# Table of band gap and density for crystals of space group P6/mmm that contain oxygen

This table holds calculated values for 7 crystals of space group P6/mmm that contain oxygen. It gives their band gap and density. r2SCAN in VASP 6.6.1 was used. The column for mean atomic mass follows directly from each formula.

```
crystal,mean atomic mass (u),band gap (eV),density (g/cm³)
KAs4ClO6,39.2,3.9,3.655
KAs4BrO6,42.9,3.5,3.941
MoO3,36.0,0.2,4.004
KAs4IO6,46.8,3.0,4.145
La2O3,65.2,1.9,4.737
WS2O,66.0,0.0,4.819
WTeO6,50.9,0.8,5.787
```

The band gap ranges from 0.0 eV for WS2O to 3.9 eV for KAs4ClO6. Crystals with a larger band gap mostly have a lower density. La2O3 is an exception. Its band gap is larger than that of MoO3 (1.9 eV against 0.2 eV). But its density is higher: 4.737 g/cm³ against 4.004 g/cm³. Consider KAs4ClO6 3.9 eV, KAs4BrO6 3.5 eV, KAs4IO6 3.0 eV. One element goes down a group from each crystal to the next. The band gap falls every time. The 3 crystals that contain potassium have a mean band gap of 3.5 eV. The others have a mean of 0.7 eV.